Maximum zone-centre phonon frequency without LO shift, volume per atom, elastic constant C12 and elastic constant C13 for crystals of space group P4/mmm that contain germanium

I calculated the maximum zone-centre phonon frequency without LO shift, volume per atom, elastic constant C12 and elastic constant C13 of 12 crystals of space group P4/mmm that contain germanium with SevenNet-0, using SevenNet 0.13.0, and put the results in the table below.

| crystal | max. phonon at Γ, no LO shift (cm⁻¹) | volume per atom (Å³) | C12 (GPa) | C13 (GPa) |
|---|---|---|---|---|
| KGeI2Br | 64 | 38.73 | 5.91 | 8.3 |
| SrCa6Ge | 169 | 37.12 | 17.19 | 14.6 |
| GePb3Se4 | 154 | 28.55 | 49.09 | 9.0 |
| CdGeSe2 | 133 | 23.20 | 50.71 | 25.9 |
| InAg2Ge | 119 | 19.89 | 71.30 | 66.7 |
| ScZn2Ge | 228 | 16.93 | 90.36 | 72.7 |
| LiGe2BiO6 | 818 | 10.96 | 100.87 | 124.3 |
| HfGeSO2 | 539 | 16.74 | 107.61 | 34.7 |
| ZrHfGe2 | 236 | 20.45 | 122.93 | 46.8 |
| HfVGe2 | 267 | 18.26 | 157.56 | 12.9 |
| Mn6GeSnC2 | 691 | 11.41 | 172.25 | 148.6 |
| HfGeN2 | 316 | 11.84 | 194.32 | 155.0 |

Of all the entries, HfGeN2 comes out with the highest elastic constant C13 (155.0 GPa), while the lowest elastic constant C13 belongs to KGeI2Br (8.3 GPa). The volume per atom and the elastic constant C13 run against each other fairly well: a larger volume per atom mostly means a lower elastic constant C13, with some exceptions. It doesn't hold for every pair. For CdGeSe2 I get a volume per atom of 23.20 Å³ and an elastic constant C13 of 25.9 GPa, for HfVGe2 a volume per atom of 18.26 Å³ and an elastic constant C13 of 12.9 GPa, so CdGeSe2 has the larger volume per atom but its elastic constant C13 is higher.